**Table of Fermi velocity and density of states near the Fermi level: crystals of three elements**

This table holds calculated Fermi velocity and density of states near the Fermi level for 16 crystals of three elements. The calculations were done in FLEUR at the revPBE level. Structural relaxation was done beforehand, with PBEsol. The mean atomic mass in the table is not a result of the calculations. It follows directly from the formula.

| crystal | mean Fermi velocity (×10⁵ m/s) | DOS within 0.2 eV of the Fermi level (states/eV per atom) | mean atomic mass (u) |
|---|---|---|---|
| AgPt2Ru (P3m1) | 3.22 | 1.1 | 150 |
| Cu2AgRu (P3m1) | 4.23 | 0.8 | 84 |
| TaNiSi (half-Heusler) | 3.89 | 0.7 | 89 |
| TaNbW2 (P2/m) | 5.78 | 0.7 | 160 |
| LiLuCu2 (Heusler) | 5.44 | 0.7 | 77 |
| ZrNbSi2 (Pmmm) | 5.18 | 0.6 | 60 |
| AgPtW2 (Pmm2) | 4.08 | 0.5 | 168 |
| TiZn2Pd (Heusler) | 3.12 | 0.5 | 71 |
| TlAuTe2 (I-4m2) | 6.46 | 0.5 | 164 |
| CoPtSi (half-Heusler) | 5.88 | 0.5 | 94 |
| Al2SbP (P4/mmm) | 6.06 | 0.5 | 52 |
| HfWSi (P3m1) | 3.51 | 0.5 | 130 |
| ZrTiN2 (R-3m) | 6.84 | 0.4 | 42 |
| AlCu2Pt (I-4m2) | 7.92 | 0.3 | 87 |
| LuInCu2 (Heusler) | 7.19 | 0.3 | 104 |
| InAg2Sn (P4/mmm) | 11.62 | 0.3 | 112 |

The highest Fermi velocity in the table belongs to InAg2Sn, at 11.62 ×10⁵ m/s. The lowest belongs to TiZn2Pd, at 3.12 ×10⁵ m/s. There is a tendency for the Fermi velocity to be lower when the density of states near the Fermi level is higher. Compare TaNbW2 with TiZn2Pd. The density of states near the Fermi level of TaNbW2 is higher (0.7 states/eV per atom against 0.5 states/eV per atom), while its Fermi velocity is higher (5.78 ×10⁵ m/s against 3.12 ×10⁵ m/s), contrary to the tendency.